The maximum gap near the Fermi level and defect formation energy of 7 point defects in crystals that contain oxygen are given in the table below. None of these values is measured: each was calculated with vdW-DF-cx in SIESTA.

| crystal | crystal structure | defect | max. gap near the Fermi level (eV) | defect formation energy (eV) |
|---|---|---|---|---|
| Sn3PbO8 | Cmmm | O vacancy (site 1 of 3), cell of 23 atoms | 0.568 | 2.48 |
| LiCu3O2 | R-3m | Li vacancy, cell of 23 atoms | 1.295 | 2.81 |
| KCaCO3F | P-6m2 | Ca interstitial, cell of 29 atoms | 2.312 | 0.83 |
| ZrTi2Pb3O9 | Pm | Pb vacancy (8-fold site), cell of 29 atoms | 1.675 | 4.56 |
| Li8PbO6 | R-3 | O vacancy, cell of 29 atoms | 1.180 | 3.56 |
| Ba2TiPbO6 | Fm-3m | Pb-on-Ba antisite, cell of 30 atoms | 1.138 | 4.71 |
| MgZn2O3 | I-4m2 | O vacancy (next to 2 Mg and 2 Zn), cell of 29 atoms | 1.999 | 5.25 |

Of the crystals in the table, the Ca interstitial in KCaCO3F has the largest maximum gap near the Fermi level (2.312 eV) and the O vacancy in Sn3PbO8 has the smallest maximum gap near the Fermi level (0.568 eV). I could not find a clear connection between the defect formation energy and the maximum gap near the Fermi level in these results. If the table is split into the 4 crystals that contain lead and the remainder, the mean maximum gap near the Fermi level is 1.140 eV for the first group and 1.869 eV for the second. The defects are neutral, and their energies are given for atoms exchanged with the pure elements.